### Results for crystals that contain barium: band gap, volume per atom and effective electron mass

For 12 crystals that contain barium, the band gap, volume per atom and effective electron mass were calculated with r2SCAN, using VASP, and are collected in the following table. Unlike the other columns, the mean atomic mass follows from the formula and not from the calculations.

\begin{tabular}{lrrrrr}
\hline
crystal & structure & band gap (eV) & mean atomic mass (u) & volume per atom (Å³) & electron mass (mₑ) \\
\hline
BaLiH3 & cubic perovskite & 2.9 & 29 & 12.71 & 0.41 \\
BaZrAl2O6 & P2\_1/c & 4.6 & 38 & 13.66 & 0.96 \\
BaHfP2O8 & P-3m1 & 5.1 & 42 & 14.89 & 0.73 \\
BaSr2Sn3O9 & P-3m1 & 1.9 & 54 & 13.69 & 0.22 \\
BaSrHfTiO6 & Cm & 2.9 & 55 & 13.22 & 0.69 \\
BaZrO3 & I4/mcm & 3.7 & 55 & 14.88 & 0.52 \\
Ba3HfTi2O9 & Pmm2 & 2.6 & 55 & 13.50 & 0.88 \\
Ba3Ga2O6 & I4/mmm & 1.3 & 59 & 15.48 & 0.38 \\
BaAlGeH & P3m1 & 1.0 & 59 & 21.49 & 0.46 \\
BaSnO3 & I4/m & 2.1 & 61 & 16.85 & 0.39 \\
Ba2YScSe5 & Cmc2\_1 & 1.9 & 89 & 29.71 & 0.50 \\
BaSrCd4As4 & P-3m1 & 0.7 & 97 & 26.85 & 0.08 \\
\hline
\end{tabular}

The volume per atom ranges from 12.71 Å³ for BaLiH3 to 29.71 Å³ for Ba2YScSe5. A tendency can be seen for the mean atomic mass to be higher where the volume per atom is larger. Against this tendency, BaHfP2O8 has a larger volume per atom than BaSrHfTiO6 (14.89 Å³ against 13.22 Å³) and still a lower mean atomic mass (42 u against 55 u). A further exception is found for BaSr2Sn3O9 and Ba3HfTi2O9: BaSr2Sn3O9 has the larger volume per atom (13.69 Å³ against 13.50 Å³), yet its mean atomic mass is lower than that of Ba3HfTi2O9 (54 u against 55 u).